For 8 sulfur-doped crystals that contain oxygen, the table gives the change in volume per atom, gap between filled and empty levels and substitution energy as obtained from r2SCAN calculations carried out with the unnamed code.

| crystal | crystal structure | defect | change in volume (%) | gap between filled and empty levels (eV) | substitution energy (eV) |
|---|---|---|---|---|---|
| Ta2O5 | Cmmm | S-doped, cell of 42 atoms | 0.28 | 2.081 | 4.1 |
| Ac2BrClO2 | P4mm | S-doped, cell of 24 atoms | 0.69 | 0.763 | 3.0 |
| MgAl2O4 | Cmcm | S-doped, cell of 70 atoms | 2.53 | 4.729 | 6.2 |
| AlAgO2 | R-3m | S-doped, cell of 52 atoms | 2.55 | 1.761 | 3.9 |
| BaGeB2O6 | R-3 | S-doped, cell of 40 atoms | 3.31 | 4.068 | 4.1 |
| In2Ge2O7 | Fd-3m | S-doped, cell of 44 atoms | 3.46 | 1.306 | 4.0 |
| LiTaO3 | R3c | S-doped, cell of 40 atoms | 3.64 | 2.819 | 4.5 |
| SrSiO3 | cubic perovskite | S-doped, cell of 40 atoms | 8.77 | 2.976 | 5.5 |

There is a general tendency in the table for the gap between filled and empty levels to be larger when the substitution energy is higher. S-doped LiTaO3 and S-doped BaGeB2O6 show that the rule can fail. The substitution energy is higher for S-doped LiTaO3 (4.5 eV) than for S-doped BaGeB2O6 (4.1 eV), whereas the gap between filled and empty levels is smaller for S-doped LiTaO3 (2.819 eV) than for S-doped BaGeB2O6 (4.068 eV). Of the crystals listed, S-doped MgAl2O4 has the largest gap between filled and empty levels, 4.729 eV, and S-doped Ac2BrClO2 the smallest, 0.763 eV. The defects considered here are neutral, and their energies refer to atoms exchanged with the pure elements.